Computed mean nearest-neighbour distance and minimum direct gap of crystals of space group Amm2 that contain oxygen

Below are calculated mean nearest-neighbour distance and minimum direct gap for 11 crystals of space group Amm2 that contain oxygen. The calculations used PBE and ran in Quantum ESPRESSO.

```
crystal	mean nearest-neighbour distance (Å)	minimum direct gap (eV)
TaNbV2O10	1.778	1.651
RbTaO3	2.113	3.257
BaSrZr2O6	2.221	3.544
NaNbO3	2.018	3.100
CaSn2PbO6	2.155	2.233
MgV2SnO8	1.859	0.897
PbTiO3	1.981	2.654
CsLiTa2O6	2.017	3.172
Li2NbBiO6	1.941	0.434
Ba2CaTi3O9	2.039	2.735
ZrGe3O8	1.875	2.077
```

The minimum direct gap and the mean nearest-neighbour distance tend to rise together. Where the minimum direct gap is larger, the mean nearest-neighbour distance is usually larger too. The tendency does not hold for CsLiTa2O6 and CaSn2PbO6. With 3.172 eV against 2.233 eV, CsLiTa2O6 has the larger minimum direct gap, but with 2.017 Å against 2.155 Å, its mean nearest-neighbour distance is smaller.

TaNbV2O10 breaks the pattern too when set beside Li2NbBiO6. It has the larger minimum direct gap of the two, 1.651 eV against 0.434 eV. Its mean nearest-neighbour distance of 1.778 Å is still smaller than the 1.941 Å found for Li2NbBiO6. BaSrZr2O6 has the largest minimum direct gap in the table, at 3.544 eV. Li2NbBiO6 has the smallest, at 0.434 eV.